This table collects calculated lattice parameter c, density and mean nearest-neighbour distance for 7 crystals of space group Cm that contain oxygen, obtained with PBEsol+D3(BJ) in SIESTA. Calculations of this kind do not show whether all of these crystals can be made. Some of them exist only on paper.

| crystal | c (Å) | density (g/cm³) | mean nearest-neighbour distance (Å) |
|---|---|---|---|
| SiGeN2O | 4.9518 | 3.867 | 1.721 |
| LuAlGa2O6 | 5.9601 | 6.425 | 1.865 |
| AlGa2InO6 | 5.9205 | 5.619 | 1.863 |
| Ga3InO6 | 5.9651 | 6.128 | 1.895 |
| Mg2ZnCdO4 | 5.7609 | 4.757 | 1.985 |
| Zn2Al3InO8 | 5.4965 | 5.185 | 1.906 |
| In2SiGeO7 | 4.8244 | 5.438 | 1.775 |

- The lattice parameter c and the density tend to rise together across the table.
- An exception appears when Mg2ZnCdO4 is compared with In2SiGeO7. With a lattice parameter c of 5.7609 Å against 4.8244 Å, Mg2ZnCdO4 has the larger lattice parameter c, while its density (4.757 g/cm³) is lower than that of In2SiGeO7 (5.438 g/cm³).
- Crystals that contain gallium, 3 in number, have a mean density of 6.057 g/cm³, while the rest average 4.812 g/cm³.